**Crystals of the WC type and their maximum zone-centre phonon frequency without LO shift, lattice parameter c, density of states near the Fermi level and volume per atom**

Below you will find 7 crystals of the WC type. Their maximum zone-centre phonon frequency without LO shift, lattice parameter c, density of states near the Fermi level and volume per atom were computed with r2SCAN in VASP.

| crystal | max. phonon at Γ, no LO shift (cm⁻¹) | c (Å) | DOS within 0.2 eV of the Fermi level (states/eV per atom) | volume per atom (Å³) |
|---|---|---|---|---|
| VN | 604.14 | 2.641 | 0.1 | 8.5 |
| AlAg | 260.12 | 4.420 | 0.2 | 16.4 |
| InAg | 149.88 | 4.610 | 0.3 | 20.6 |
| NbAl | 341.68 | 4.633 | 0.6 | 17.2 |
| MgZr | 233.62 | 5.529 | 0.6 | 22.2 |
| NbC | 499.86 | 2.864 | 0.8 | 11.6 |
| MnFe | 252.64 | 3.896 | 1.1 | 10.1 |

On the whole, a higher maximum zone-centre phonon frequency without LO shift goes with a smaller volume per atom in this table. Expect some exceptions. Not every pair follows this. For NbAl the maximum zone-centre phonon frequency without LO shift is 341.68 cm⁻¹ and the volume per atom is 17.2 Å³. For MnFe they are 252.64 cm⁻¹ and 10.1 Å³. So the higher maximum zone-centre phonon frequency without LO shift here comes with the larger volume per atom. Among these crystals, VN has the highest maximum zone-centre phonon frequency without LO shift (604.14 cm⁻¹) and InAg the lowest (149.88 cm⁻¹).